# Crystals that contain bismuth: density and mean nearest-neighbour distance

For 8 crystals that contain bismuth we computed the density and mean nearest-neighbour distance with LDA in CP2K, and the results are collected in the table. The mean atomic mass is included for reference and is simply worked out from the formula of each crystal.

```
crystal         structure  density (g/cm³)  mean nearest-neighbour distance (Å)  mean atomic mass (u)
InBi               P4/mmm             9.58                               3.4087                 161.9
BiSbTeSe2              Cm             7.22                               2.9074                 123.3
Al2Bi2Te3            R-3m             7.19                               2.8246                 122.1
In3TlBi2Sb2            Cm             7.04                               2.8262                 151.3
In2BiAs             I-42d             6.71                               2.6917                 128.4
Ga4In4BiSb3As4        R3m             5.96                               2.5342                 100.8
AlInBiP               R3m             5.74                               2.4834                  95.4
ScIn2BiP2           P-6m2             5.32                               2.6805                  90.9
```

If you compare two crystals from the table, the one with the larger mean nearest-neighbour distance usually also has the higher density. The tendency does not hold for In3TlBi2Sb2 and Al2Bi2Te3. The mean nearest-neighbour distance of In3TlBi2Sb2 is larger, 2.8262 Å compared with 2.8246 Å, but its density, 7.04 g/cm³, is lower than that of Al2Bi2Te3, 7.19 g/cm³. The highest density belongs to InBi (9.58 g/cm³), the lowest density to ScIn2BiP2 (5.32 g/cm³).

The volumes from LDA are usually slightly too small, which leaves the densities slightly too high. Not all of these crystals need be possible to make. Calculations like these cannot settle that, and some of the structures exist only on paper.